### Change in volume per atom and distance to the site's neighbours of point defects in crystals that contain titanium

The values below are calculated, not measured. They give the change in volume per atom and distance to the site's neighbours of 14 point defects in crystals that contain titanium, from SevenNet-0 runs in SevenNet 0.13.0.

```
crystal     crystal structure                      defect  change in volume (%)  mean distance to neighbours (Å)
TiSi                     Pnma                     12.5% V                -1.982                            2.586
TiVO3                     R3c  Mg-doped, cell of 40 atoms                -0.478                            2.125
TiTaAl2                P4/mmm  Zn-doped, cell of 32 atoms                -0.447                            2.839
Ba2ZrTiO6                Amm2  Ta-doped, cell of 40 atoms                 0.133                            1.972
TiGe2                    Fddd                      25% Ta                 0.599                            2.807
TiB                      Pnma  Nb-doped, cell of 32 atoms                 0.621                            2.416
TiTaCN                    R3m   B-doped, cell of 28 atoms                 0.768                            2.208
TiTaNbAl9                Fmm2                     3.7% In                 0.980                            2.899
TiMnP2                  P-3m1                    12.5% Se                 1.681                            2.527
TiCo2             cubic Laves  Ir-doped, cell of 24 atoms                 1.836                            2.437
Ti                     P6/mmm                    5.56% Hf                 1.987                            2.998
SrHfTiPbO6               Pmm2                     8.33% F                 2.130                            2.250
Ti3GeC2              P6_3/mmc                    16.7% Zr                 4.228                            2.233
Ti3TaSi8                 Amm2                    12.5% Sb                 4.858                            2.767
```

No clear pattern connects the change in volume per atom with the distance to the site's neighbours in this table. Of all crystals here, Ti with 5.56% Hf has the largest distance to the site's neighbours. Its value is 2.998 Å. The smallest distance to the site's neighbours belongs to Ta-doped Ba2ZrTiO6, with 1.972 Å. Split the table in two. The 3 crystals that contain oxygen have a mean distance to the site's neighbours of 2.116 Å. The remaining ones average 2.611 Å.